**Calculated values of density, formation energy and volume per atom for crystals of space group I4_1md**

Calculations with SevenNet-l3i5 in SevenNet yield the density, formation energy and volume per atom for 7 crystals of space group I4_1md. These values make up the table. The mean atomic mass in the table comes from the chemical formula, not from the calculations.

```
crystal  mean atomic mass (u)  density (g/cm³)  formation energy (eV/atom)  volume per atom (Å³)
LaGaGe                   93.8            6.593                      -0.762                23.612
Ga2TeS2                  66.2            4.050                      -0.571                27.158
YAlGe                    62.8            4.936                      -0.627                21.142
ZrHfO4                   55.6            8.020                      -3.402                11.516
TaAlO4                   45.3            7.096                      -2.885                10.606
HfSiO4                   45.1            7.206                      -2.913                10.391
SiGeO4                   27.5            5.170                      -2.086                 8.816
```

Where the density is higher, the formation energy is usually lower. One exception is LaGaGe. Its density of 6.593 g/cm³ exceeds the 5.170 g/cm³ of SiGeO4, but its formation energy (-0.762 eV/atom) is higher than that of SiGeO4 (-2.086 eV/atom).